Here we collect 12 crystals that contain phosphorus together with their volume per atom, effective hole mass and effective electron mass. Every value was calculated with r2SCAN, using VASP 6.6.1.

```
crystal              volume per atom (Å³)  hole mass (mₑ)  electron mass (mₑ)
Y2VPO8 (I-4m2)                       12.7             4.5                1.87
Y2AsPO8 (I-4m2)                      12.6             3.5                0.64
VFeP (half-Heusler)                  12.4             1.0                0.46
Mg2PN3 (Cmc2_1)                      10.7             1.2                0.40
AlP (wurtzite)                       20.5             0.5                0.32
HgP4 (P4_12_12)                      21.0             1.0                0.25
NaIn3P2Te2 (P-4m2)                   31.3             0.9                0.12
Ga2InP3 (P3m1)                       22.0             0.2                0.11
CaMg2PN (P4/mmm)                     16.5             0.2                0.10
Ga2CuPSe2 (I-4m2)                    21.3             0.2                0.09
Zn2Sn2SbAsP2 (P1)                    25.3             0.1                0.05
GaIn5As3P3 (Cm)                      26.1             0.1                0.04
```

Of all the crystals in the table, NaIn3P2Te2 has the largest volume per atom, 31.3 Å³, and Mg2PN3 the smallest, 10.7 Å³. Crystals with a larger volume per atom mostly have a smaller effective electron mass. One exception: Y2VPO8 has a larger volume per atom than Mg2PN3 (12.7 Å³ against 10.7 Å³), while its effective electron mass is larger (1.87 mₑ against 0.40 mₑ). The volume per atom hardly differs between Y2VPO8 (12.7 Å³) and Y2AsPO8 (12.6 Å³). Their effective electron masses, however, are quite different, 1.87 mₑ against 0.64 mₑ.

These calculations say nothing about whether each crystal can be made. Several are known only on paper.